Listed are 7 point defects in crystals that contain oxygen with their maximum atomic spin moment and gap between filled and empty levels, each calculated with HSE06 in VASP. Structural relaxation had been carried out separately, with r2SCAN+rVV10.

| crystal | crystal structure | defect | max. spin moment of an atom (μB) | gap between filled and empty levels (eV) |
|---|---|---|---|---|
| PbO | P4/nmm | In-doped, cell of 32 atoms | 0.277 | 1.30 |
| SrBi2O4 | C2/m | P-doped, cell of 28 atoms | 0.351 | 1.45 |
| CuSiO3 | Pmma | Sn-doped, cell of 30 atoms | 0.754 | 3.46 |
| MoO3 | Pnma | 12.5% Ag | 0.906 | 1.06 |
| NiH2O2 | P-3m1 | H vacancy, cell of 44 atoms | 1.732 | 0.00 |
| HgO | P3_221 | 8.33% Co | 2.669 | 1.49 |
| CrClO | Pmmn | O interstitial, cell of 25 atoms | 2.914 | 3.39 |

The gap between filled and empty levels of Sn-doped CuSiO3, 3.46 eV, is the largest in the table, and that of the H vacancy in NiH2O2, 0.00 eV, is the smallest. No evident pattern links the gap between filled and empty levels to the maximum atomic spin moment among these crystals.